## Calculated values: longitudinal speed of sound, formation energy and transverse speed of sound of crystals that contain silicon

Calculations with PBEsol in the unnamed plane-wave code supplied the longitudinal speed of sound, formation energy and transverse speed of sound of the 13 crystals that contain silicon shown in the table.

| crystal | structure | longitudinal speed of sound (km/s) | formation energy (eV/atom) | transverse speed of sound (km/s) |
|---|---|---|---|---|
| SnSiO4 | I4_1md | 7.5 | -2.134 | 3.9 |
| Si7C | Pm | 8.7 | 0.160 | 5.1 |
| LiCoIrSi | P3m1 | 6.0 | -0.556 | 3.4 |
| Zr4Si7Ge | Cm | 7.1 | -0.747 | 4.3 |
| Zr2AlSi2 | Immm | 7.0 | -0.822 | 4.0 |
| HfWSi | I4mm | 4.7 | -0.262 | 2.5 |
| VMoSiGe3 | Cm | 6.8 | -0.301 | 4.2 |
| WSiC2 | P6_3mc | 6.8 | 0.295 | 3.7 |
| Li2HgSiSe4 | Ama2 | 3.3 | -0.709 | 1.7 |
| HfSi2GeO8 | Pm | 4.1 | -2.591 | 2.7 |
| SiGeN2O | P2_1 | 7.2 | -1.174 | 4.5 |
| Si2Ge3Sn | Cmc2_1 | 5.3 | 0.039 | 3.2 |
| ZrCo6Si6 | P6/mmm | 7.8 | -0.688 | 4.6 |

A higher longitudinal speed of sound tends to go with a higher transverse speed of sound, although not in every case. Take SnSiO4 and Zr4Si7Ge. The longitudinal speed of sound of SnSiO4 is higher, 7.5 km/s against 7.1 km/s, but its transverse speed of sound, 3.9 km/s, is lower than that of Zr4Si7Ge, 4.3 km/s. Among the crystals listed, Si7C has the highest longitudinal speed of sound, at 8.7 km/s, and Li2HgSiSe4 the lowest longitudinal speed of sound, at 3.3 km/s.